# Calculated lattice parameter a and minimum direct gap for crystals with the antifluorite structure

The table below lists the lattice parameter a and minimum direct gap of 7 crystals with the antifluorite structure, calculated with PBEsol in the unnamed code.

| crystal | a (Å) | minimum direct gap (eV) |
|---|---|---|
| Li2S | 5.655 | 4.213 |
| Ca2Ge | 7.114 | 0.507 |
| Li2O | 4.580 | 5.345 |
| Li2Se | 5.945 | 3.361 |
| Ca2C | 6.205 | 0.163 |
| Li2Te | 6.445 | 3.140 |
| Be2C | 4.311 | 4.117 |

The lattice parameter a and the minimum direct gap mostly move in opposite directions here: when the lattice parameter a is larger, the minimum direct gap tends to be smaller. Compare Li2S and Be2C: the lattice parameter a is larger for Li2S (5.655 Å, against 4.311 Å), but the minimum direct gap is larger (4.213 eV, against 4.117 eV).